For 11 crystals that contain gallium, the mean nearest-neighbour distance, Debye temperature and bulk modulus were calculated with LDA in SIESTA. The values are given below.

<table>
<tr><th>crystal</th><th>structure</th><th>mean nearest-neighbour distance (Å)</th><th>elastic Debye temperature (K)</th><th>bulk modulus (GPa)</th></tr>
<tr><td>GaCuO2</td><td>P6_3/mmc</td><td>1.86</td><td>444</td><td>173</td></tr>
<tr><td>GaInN2</td><td>P3m1</td><td>1.98</td><td>459</td><td>158</td></tr>
<tr><td>MgGa4CdO8</td><td>F-43m</td><td>2.00</td><td>505</td><td>183</td></tr>
<tr><td>GaInN2</td><td>P-4m2</td><td>2.01</td><td>458</td><td>161</td></tr>
<tr><td>Sc2GaN3</td><td>P-3m1</td><td>2.17</td><td>738</td><td>229</td></tr>
<tr><td>GaCuSeS</td><td>Cc</td><td>2.29</td><td>313</td><td>85</td></tr>
<tr><td>Ga4SbP3</td><td>Amm2</td><td>2.38</td><td>371</td><td>76</td></tr>
<tr><td>AlGaSbP</td><td>Pmm2</td><td>2.45</td><td>344</td><td>68</td></tr>
<tr><td>AlGaSe3</td><td>R-3</td><td>2.51</td><td>287</td><td>80</td></tr>
<tr><td>GaInAs2</td><td>P4/mmm</td><td>2.74</td><td>266</td><td>77</td></tr>
<tr><td>GaAu3</td><td>Cu3Au type</td><td>2.86</td><td>134</td><td>163</td></tr>
</table>

The Debye temperature and the mean nearest-neighbour distance tend to move in opposite directions. An exception is Sc2GaN3: its Debye temperature is higher than that of GaCuO2 (738 K against 444 K), yet its mean nearest-neighbour distance is larger (2.17 Å against 1.86 Å). Split by whether they contain nitrogen, the crystals give mean Debye temperatures of 552 K (3 crystals) and 333 K (the rest). Debye temperature: maximum for Sc2GaN3 (738 K), minimum for GaAu3 (134 K).